Point defects in crystals that contain aluminium: defect formation energy, density of states near the Fermi level and maximum shift of a host atom

The following table brings together 10 point defects in crystals that contain aluminium, with defect formation energy, density of states near the Fermi level and maximum shift of a host atom for each, as calculated with PBEsol in the program VASP 6.6.1.

| crystal | crystal structure | defect | defect formation energy (eV) | DOS within 0.4 eV of the Fermi level (states/eV per atom) | max. shift of a host atom (Å) |
|---|---|---|---|---|---|
| TiAl3 | C2/m | Al vacancy (next to 12 Al), cell of 23 atoms | 0.745 | 0.633 | 0.14 |
| TiAl2 | Cmmm | C interstitial, cell of 37 atoms | 0.152 | 0.473 | 0.09 |
| Be2AlGaIr4 | R-3m | Be vacancy, cell of 31 atoms | 2.911 | 0.454 | 0.05 |
| Al4CuRu | P4/mmm | Ru vacancy, cell of 23 atoms | 2.494 | 0.410 | 0.06 |
| AlNi | CsCl type | H interstitial, cell of 33 atoms | 0.608 | 0.386 | 0.15 |
| AlCu6Ag7 | Pm | Ag vacancy (next to 8 Ag, 2 Al and 2 Cu), cell of 27 atoms | 0.805 | 0.302 | 0.20 |
| Al3Ni2 | P-3m1 | Ni vacancy, cell of 29 atoms | 0.515 | 0.298 | 0.08 |
| Al7GaAs8 | C2/m | Al-on-As antisite (site 1 of 3), cell of 32 atoms | 1.434 | 0.270 | 0.33 |
| AlCu | C2/m | Cu vacancy (site 2 of 3), cell of 29 atoms | 0.482 | 0.211 | 0.27 |
| Al2CuSiN4 | P-6m2 | Al-on-Cu antisite, cell of 32 atoms | −3.994 | 0.113 | 0.50 |

The maximum shift of a host atom spans a range from 0.05 Å for the Be vacancy in Be2AlGaIr4 up to 0.50 Å for the Al-on-Cu antisite in Al2CuSiN4. As a rule, crystals with a higher density of states near the Fermi level here have a smaller maximum shift of a host atom, though the pattern is not without exceptions.

The Al vacancy in TiAl3 and the Ru vacancy in Al4CuRu go against the tendency: the Al vacancy in TiAl3 has the higher density of states near the Fermi level of the two (0.633 states/eV per atom against 0.410 states/eV per atom), while its maximum shift of a host atom is larger (0.14 Å against 0.06 Å). A second exception involves the H interstitial in AlNi and the Ni vacancy in Al3Ni2: the H interstitial in AlNi has the higher density of states near the Fermi level, 0.386 states/eV per atom against 0.298 states/eV per atom, yet its maximum shift of a host atom is larger, at 0.15 Å compared with 0.08 Å for the Ni vacancy in Al3Ni2.

The defects considered here are neutral, and their energies refer to atoms exchanged with the pure elements.